SIESTA 5.4.2 calculations with optB88-vdW supplied the formation energy, density and Fermi velocity of the 12 crystals that contain cobalt tabulated below. Unlike the other columns, the mean atomic mass requires no calculation beyond the formula.

| crystal | formation energy (eV/atom) | density (g/cm³) | mean Fermi velocity (×10⁵ m/s) | mean atomic mass (u) |
|---|---|---|---|---|
| CoNi2Sn (Heusler) | 0.080 | 9.2 | 1.9 | 73.8 |
| MnCo2Ni (P4/mmm) | 0.012 | 8.9 | 2.2 | 57.9 |
| CoNiCu (Imm2) | 0.091 | 9.0 | 2.3 | 60.4 |
| Co2NiCu (P4/mmm) | 0.121 | 8.9 | 2.4 | 60.0 |
| CoNiPd2 (Cm) | 0.060 | 10.4 | 2.5 | 82.6 |
| GaCo (CsCl type) | −0.183 | 8.8 | 2.6 | 64.3 |
| TiCoCu2 (P4mm) | −0.134 | 7.7 | 2.7 | 58.5 |
| Ca2CoAg (P4/mmm) | −0.016 | 4.7 | 2.8 | 61.7 |
| TiCo (CsCl type) | −0.437 | 6.8 | 3.1 | 53.4 |
| Al2CoIr (Heusler) | −0.813 | 9.8 | 3.3 | 76.3 |
| Al2CoNi (Cm) | −0.519 | 5.8 | 3.4 | 42.9 |
| Co2GeP (P-6m2) | −0.293 | 7.1 | 4.8 | 55.4 |

The formation energy and the Fermi velocity mostly move in opposite directions in this table. Compared with CoNi2Sn, Co2NiCu has a higher formation energy, 0.121 eV/atom against 0.080 eV/atom. Even so, its Fermi velocity of 2.4 ×10⁵ m/s is higher than that of CoNi2Sn, 1.9 ×10⁵ m/s. Averaged over the 6 crystals that contain nickel, the formation energy is −0.026 eV/atom, against −0.313 eV/atom for the rest.